Calculations with PBEsol in VASP 6.6.1 gave the volumes per atom of the 18 crystals that contain bismuth listed here. The mean atomic mass came from the formula alone and needed no calculation.

| crystal | structure | mean atomic mass (u) | volume per atom (Å³) |
|---|---|---|---|
| Li3BiO4 | I-43m | 37 | 10.250 |
| Na2BiPO6 | R-3 | 38 | 10.709 |
| NiBiO3 | R3c | 63 | 11.101 |
| Co2CuBiO4 | C2/m | 57 | 11.214 |
| TiFe2BiO6 | R3 | 46 | 11.481 |
| Ti2AlBiO6 | P4/mmm | 43 | 11.718 |
| LiHfTiBiO6 | F-43m | 54 | 12.318 |
| KCrBiO3 | Imm2 | 58 | 14.683 |
| LaPb2BiO6 | R-3 | 86 | 16.412 |
| InNi2CuBi | P3m1 | 101 | 16.612 |
| Ag2BiAsS4 | C2/m | 78 | 19.665 |
| TaBiSe2O2 | Pm | 97 | 20.553 |
| BiAs6 | C2/m | 94 | 21.430 |
| BiSe | rock salt | 144 | 27.867 |
| Ga4InBi3P2 | R3m | 108 | 27.881 |
| Na2NdBiSb | P4/nmm | 104 | 29.191 |
| TlBi | CsCl type | 207 | 29.458 |
| TlBiCl4 | Cmmm | 93 | 34.358 |

Of the crystals listed, TlBiCl4 had the largest volume per atom, 34.358 Å³, and Li3BiO4 had the smallest volume per atom, 10.250 Å³. The crystals with the higher mean atomic mass generally also had the larger volume per atom. Not every crystal followed this tendency. BiSe, with a mean atomic mass of 144 u, had a higher mean atomic mass than TlBiCl4 (93 u), yet its volume per atom of 27.867 Å³ was smaller than the 34.358 Å³ of TlBiCl4. Taken separately, the 10 crystals that contain oxygen averaged 13.044 Å³ in volume per atom, while the others averaged 25.808 Å³.